Below are formation energy, volume per atom and density of 16 crystals that contain antimony. None of the values is measured. They were computed in UPET 0.3.1 with PET-MAD-S 1.6. The mean atomic mass is not a calculated result. It follows from the formula.

| crystal | mean atomic mass (u) | formation energy (eV/atom) | volume per atom (Å³) | density (g/cm³) |
|---|---|---|---|---|
| Al4Ga4SbP7 (Pm) | 45.34 | -0.560 | 21.340 | 3.528 |
| Al4SbAs3 (Amm2) | 56.81 | -0.494 | 24.520 | 3.847 |
| AlGa2Sb2As (I-4m2) | 80.81 | 0.068 | 21.840 | 6.144 |
| Pb2SbBr (P3m1) | 154.02 | -0.437 | 38.634 | 6.620 |
| Al3GaSbAs3 (Pm) | 62.15 | -0.469 | 24.409 | 4.228 |
| Ga5Sb4As (R3m) | 91.06 | -0.261 | 27.691 | 5.460 |
| Sn2SbI (P4/mmm) | 121.52 | 0.006 | 33.021 | 6.111 |
| Sb2AsP (R3m) | 87.35 | 0.270 | 27.519 | 5.271 |
| SrCuSb (P6_3/mmc) | 90.98 | -0.842 | 26.081 | 5.792 |
| In2SbAs (Cm) | 106.58 | -0.292 | 31.513 | 5.616 |
| LaSbTe (P4/nmm) | 129.42 | -1.504 | 31.644 | 6.791 |
| Al2SbP (Pm) | 51.67 | -0.432 | 24.626 | 3.484 |
| Nb6AlSb (Pm-3) | 88.27 | -0.295 | 18.118 | 8.090 |
| CuAg3Sb4S8 (Pm) | 70.67 | -0.283 | 23.157 | 5.067 |
| Mg6SbAs3 (Cm) | 49.24 | -0.681 | 22.597 | 3.618 |
| AlGa5SbP5 (Cm) | 54.35 | -0.463 | 21.587 | 4.181 |

The mean atomic mass and the volume per atom tend to rise together. Crystals with a higher mean atomic mass mostly have a larger volume per atom. Nb6AlSb goes against this trend. Its mean atomic mass is higher than that of Al2SbP, 88.27 u against 51.67 u. Yet its volume per atom is smaller, 18.118 Å³ against 24.626 Å³.